The values below are calculated, not measured. They give the density of states near the Fermi level, mean nearest-neighbour distance, minimum optical phonon frequency and maximum zone-centre phonon frequency without LO shift of 6 crystals of three elements, from PBE runs in VASP 6.6.1.

```
crystal                DOS within 0.2 eV of the Fermi level (states/eV per atom)  mean nearest-neighbour distance (Å)  min. optical phonon at Γ (cm⁻¹)  max. phonon at Γ, no LO shift (cm⁻¹)
InAg2Au (Heusler)                                                           0.28                                 2.91                             82.6                                 126.1
BaZn4Si3 (P4/mmm)                                                           0.23                                 2.65                             60.5                                 343.1
HfCo3C2 (P6/mmm)                                                            0.66                                 2.14                             94.8                                 614.1
PtGeAs (half-Heusler)                                                       0.48                                 2.65                            151.5                                 153.4
CuAg2Sn (Heusler)                                                           0.22                                 2.87                             80.1                                 133.6
ZrTiSi2 (Pmc2_1)                                                            0.31                                 2.55                            141.2                                 422.2
```

InAg2Au has the largest mean nearest-neighbour distance in the table, 2.91 Å. HfCo3C2 has the smallest, 2.14 Å. The mean nearest-neighbour distance and the maximum zone-centre phonon frequency without LO shift tend to move in opposite ways. A larger mean nearest-neighbour distance usually comes with a lower maximum zone-centre phonon frequency without LO shift.